For 14 films with (001) faces, the surface energy, work function and density of states near the Fermi level were calculated with PBEsol in GPAW 26.7.0. The results follow.

\begin{tabular}{lrrrrr}
\hline
crystal & crystal structure & film & surface energy (J/m²) & work function (eV) & DOS within 0.2 eV of the Fermi level (states/eV per atom) \\
\hline
SbTe2I(001) & Pmma & 17.0 Å & 0.2 & 4.992 & 0.253 \\
AlAu2(001) & I4/mmm & 17.5 Å & 1.4 & 4.956 & 0.254 \\
Cu(001) & fcc & 3.6 Å & 1.8 & 4.851 & 0.340 \\
CoCu3(001) & C2/c & 5.3 Å & 2.1 & 4.772 & 0.937 \\
CuAsS(001) & Pnma & 5.4 Å & 1.0 & 4.734 & 0.251 \\
NiSi(001) & Pmmn & 14.0 Å & 2.1 & 4.574 & 0.407 \\
CoReSi2(001) & P2\_1 & 4.7 Å & 2.8 & 4.562 & 1.145 \\
AuSb2(001) & Pa-3 & 13.3 Å & 0.5 & 4.469 & 0.391 \\
TaW3Si8(001) & C2/m & 11.9 Å & 2.6 & 4.375 & 0.456 \\
Al2Cu(001) & P2/m & 6.5 Å & 1.1 & 4.360 & 0.397 \\
Ti2Si3Ge(001) & P2/c & 4.3 Å & 1.9 & 4.028 & 0.788 \\
WO2(001) & P4\_2/mnm & 5.3 Å & 1.5 & 3.875 & 0.185 \\
TaNb2CN2(001) & Immm & 14.0 Å & 2.0 & 3.430 & 0.460 \\
HfN(001) & rock salt & 6.8 Å & 1.7 & 2.289 & 0.318 \\
\hline
\end{tabular}

Sorting by surface energy gives no consistent order in work function.